Table of Fermi velocity and lattice parameter c for crystals of space group P6/mmm that contain phosphorus

The table below holds Fermi velocity and lattice parameter c for 10 crystals of space group P6/mmm that contain phosphorus. All values were calculated with r2SCAN using VASP.

| crystal | mean Fermi velocity (×10⁵ m/s) | c (Å) |
|---|---|---|
| NbP2 | 6.828 | 2.977 |
| MoP2 | 5.945 | 2.910 |
| VP2 | 5.470 | 2.481 |
| TaP2 | 7.533 | 2.933 |
| HfP2 | 7.941 | 3.303 |
| AlP2 | 12.665 | 3.235 |
| ScP2 | 8.807 | 3.519 |
| Ag2P | 7.839 | 2.745 |
| ZrP2 | 7.790 | 3.404 |
| YP2 | 10.297 | 3.755 |

Of all entries, YP2 has the largest lattice parameter c and VP2 the smallest (3.755 Å and 2.481 Å). In most rows a higher Fermi velocity goes with a larger lattice parameter c. Ag2P vs NbP2: the Fermi velocity of Ag2P is higher (7.839 ×10⁵ m/s vs 6.828 ×10⁵ m/s), its lattice parameter c smaller (2.745 Å vs 2.977 Å). Contrary to the trend. AlP2 and ScP2 also go against the trend: AlP2 has the higher Fermi velocity (12.665 ×10⁵ m/s vs. 8.807 ×10⁵ m/s), but its lattice parameter c is smaller (3.235 Å vs. 3.519 Å). Lattice parameter c along the group: VP2 2.481 Å, NbP2 2.977 Å, TaP2 2.933 Å. Not monotonic.